Results for crystals that contain aluminium: effective electron mass and volume per atom

The following table gives the effective electron mass and volume per atom for 15 crystals that contain aluminium. The values are results of WC calculations run in GPAW 26.7.0.

<table>
<tr><th>crystal</th><th>structure</th><th>electron mass (mₑ)</th><th>volume per atom (Å³)</th></tr>
<tr><td>GaAlAs2</td><td>R3m</td><td>0.06</td><td>22.985</td></tr>
<tr><td>AlCu2BSe4</td><td>I-4</td><td>0.13</td><td>18.977</td></tr>
<tr><td>AlInS3</td><td>R3c</td><td>0.14</td><td>19.284</td></tr>
<tr><td>Al2Ga2SbAs2P</td><td>Aem2</td><td>0.14</td><td>23.664</td></tr>
<tr><td>Al4AsP3</td><td>Amm2</td><td>0.30</td><td>21.077</td></tr>
<tr><td>Al4As3P</td><td>Amm2</td><td>0.30</td><td>22.295</td></tr>
<tr><td>YAlN2</td><td>R-3m</td><td>0.31</td><td>11.286</td></tr>
<tr><td>AlP</td><td>zinc blende</td><td>0.32</td><td>20.496</td></tr>
<tr><td>AlP</td><td>wurtzite</td><td>0.32</td><td>20.497</td></tr>
<tr><td>AlGaO3</td><td>R3c</td><td>0.33</td><td>9.268</td></tr>
<tr><td>Al2CdS4</td><td>spinel</td><td>0.34</td><td>19.248</td></tr>
<tr><td>GaAlP2</td><td>P-4m2</td><td>0.35</td><td>20.544</td></tr>
<tr><td>AlGaTeSeS</td><td>Cc</td><td>0.36</td><td>26.564</td></tr>
<tr><td>CaAl2S4</td><td>spinel</td><td>0.51</td><td>20.765</td></tr>
<tr><td>TaAlO4</td><td>Cmmm</td><td>0.83</td><td>10.405</td></tr>
</table>

Knowledge of the effective electron mass of a crystal in this table gives little indication of its volume per atom. Among the entries, TaAlO4 has the largest effective electron mass, at 0.83 mₑ, and GaAlAs2 has the smallest effective electron mass, at 0.06 mₑ. Not all of these crystals need exist in practice. Calculations of this kind cannot show whether they can be made, and some exist only on paper.